Here are 14 crystals of space group Pmmm that contain arsenic with their lattice parameters a, calculated with PBE using VASP 6.6.1. As for the mean atomic mass, that is taken from the formula rather than calculated.

```
crystal,a (Å),mean atomic mass (u)
AlAuPt10As2,3.981,166.04
Ta3As5,3.278,114.68
AlIn3Sb3As,4.052,101.46
CsNaCd8As6,4.550,94.04
Er3Mn4As4,3.722,92.84
AlCuPbAs2,3.611,89.51
Ba3Fe4As4,4.149,85.01
AlCuSnAs2,3.720,71.82
AlIn3AsP3,3.850,67.41
AlCuGeAs2,3.667,62.60
AlIn3AsN3,3.267,61.05
NaCaAlAs2,4.415,47.98
CaLiAlAs2,3.974,44.77
Al2AsP,3.636,39.96
```

I can't see any clear relation between the mean atomic mass and the lattice parameter a in this table.